We ran r2SCAN calculations in GPAW 26.7.0 on 9 point defects in crystals that contain titanium and collected their substitution energy and distance to the site's neighbours in the table below.

| crystal | crystal structure | defect | substitution energy (eV) | mean distance to neighbours (Å) |
|---|---|---|---|---|
| TiAl3 | I4/mmm | Hf-doped, cell of 36 atoms | 0.1 | 2.856 |
| Ti | fcc | Ta-doped, cell of 27 atoms | 0.2 | 2.913 |
| HfTiC2 | R-3m | P-doped, cell of 28 atoms | 0.5 | 2.414 |
| Ti3Al | P6_3/mmc | In-doped, cell of 24 atoms | 0.5 | 2.906 |
| TiSn3S8 | R-3m | P-doped, cell of 24 atoms | 2.2 | 2.587 |
| Ba2TiSnO6 | Fm-3m | Pb-doped, cell of 40 atoms | 2.8 | 2.143 |
| Zr3TiO8 | I-42m | Cl-doped, cell of 24 atoms | 4.1 | 2.585 |
| TiN | rock salt | P-doped, cell of 32 atoms | 4.2 | 2.295 |
| TiO2 | Fd-3m | Ge-doped, cell of 24 atoms | 4.5 | 1.745 |

Crystals with a higher substitution energy tend to have a smaller distance to the site's neighbours, though this is a tendency and not a strict rule. An exception to watch for is P-doped TiSn3S8. Its substitution energy of 2.2 eV is above the 0.5 eV of P-doped HfTiC2, and still its distance to the site's neighbours (2.587 Å) is larger than that of P-doped HfTiC2 (2.414 Å). The defect energies refer to neutral defects, with atoms exchanged with the pure elements.